# Defect formation energy and maximum shift of a host atom across point defects in crystals that contain selenium

I calculated the defect formation energy and maximum shift of a host atom for 12 point defects in crystals that contain selenium with PBE+D3(BJ), using GPAW 26.7.0, and put the results in the table below.

| crystal | crystal structure | defect | defect formation energy (eV) | max. shift of a host atom (Å) |
|---|---|---|---|---|
| NbTeSe | P3m1 | Se interstitial, cell of 37 atoms | 1.1 | 2.167 |
| Ga4Se3S | Imm2 | Ga vacancy (site 1 of 4), cell of 31 atoms | 2.3 | 1.345 |
| Al2SeS | P-6m2 | Al-on-S antisite, cell of 32 atoms | 4.8 | 0.423 |
| Hf2TeSeS2 | P3m1 | S vacancy (site 4 of 4), cell of 35 atoms | 4.3 | 0.334 |
| Ga2TeSe | P3m1 | Ga interstitial, cell of 49 atoms | 1.3 | 0.229 |
| HfSeS | P2/m | Hf vacancy (next to 2 S and 4 Se), cell of 23 atoms | 7.8 | 0.183 |
| W2Se3S | P-6m2 | Se-on-W antisite (site 1 of 3), cell of 36 atoms | 4.9 | 0.177 |
| W2SeS3 | P3m1 | S vacancy (site 1 of 3), cell of 23 atoms | 3.6 | 0.049 |
| Hf2TeSe2S | P3m1 | Se-on-Te antisite, cell of 24 atoms | -0.8 | 0.041 |
| Mo2SeS3 | P3m1 | Mo vacancy (next to 6 S), cell of 23 atoms | 6.9 | 0.038 |
| Sn3Se5S | P3m1 | S-on-Se antisite (site 2 of 5), cell of 36 atoms | -0.3 | 0.037 |
| Mo4Se3S5 | Pm | Se-on-S antisite (site 1 of 5), cell of 24 atoms | 0.5 | 0.027 |

The largest maximum shift of a host atom here belongs to the Se interstitial in NbTeSe, at 2.167 Å. The smallest maximum shift of a host atom belongs to the Se-on-S antisite in Mo4Se3S5, at 0.027 Å. I don't see any clear relation between the maximum shift of a host atom and the defect formation energy in this table. Note on the defects: they are neutral, and the reference for added or removed atoms is the pure elements.